**Crystals of four elements: minimum direct gap and effective hole mass**

This table holds calculated minimum direct gap and effective hole mass for 12 crystals of four elements. The method was LDA, and the program VASP. Structural relaxation had been carried out earlier with PBEsol, not with the method of these calculations. The column for mean atomic mass is obtained from the formula of each crystal and not from the calculations.

| crystal | mean atomic mass (u) | minimum direct gap (eV) | hole mass (mₑ) |
|---|---|---|---|
| Sr2HfSnO6 (P4/m) | 57 | 3.999 | 1.10 |
| MgZnW2O8 (P2) | 49 | 3.099 | 2.33 |
| Sc2Al3InN6 (P31m) | 31 | 2.995 | 3.48 |
| Li2TaNbO6 (R-3) | 38 | 2.941 | 1.64 |
| ZrHfPb2O6 (P4mm) | 78 | 2.571 | 0.58 |
| TiSi2Ge3N8 (Pm) | 31 | 2.245 | 1.16 |
| ZnTeH4N2 (P2_1) | 28 | 2.118 | 0.41 |
| NaIBr2O2 (Cmcm) | 57 | 1.992 | 1.83 |
| HfTiPb2O6 (P4/mmm) | 74 | 1.564 | 0.43 |
| ZrTiPb2O6 (P4/mmm) | 65 | 1.558 | 0.43 |
| Si3Ge2SnN8 (C2/m) | 33 | 1.233 | 0.64 |
| AlInCdTe4 (I-4) | 109 | 1.101 | 0.21 |

Of all entries, Sc2Al3InN6 has the largest effective hole mass (3.48 mₑ) and AlInCdTe4 the smallest (0.21 mₑ). As a tendency, the crystals whose effective hole mass is larger also show a larger minimum direct gap. Compared with ZnTeH4N2, Si3Ge2SnN8 has a larger effective hole mass, 0.64 mₑ against 0.41 mₑ. Its minimum direct gap, however, is smaller: 1.233 eV against 2.118 eV. For the 3 entries that contain lead, the mean effective hole mass comes to 0.48 mₑ. The rest of the table averages 1.42 mₑ.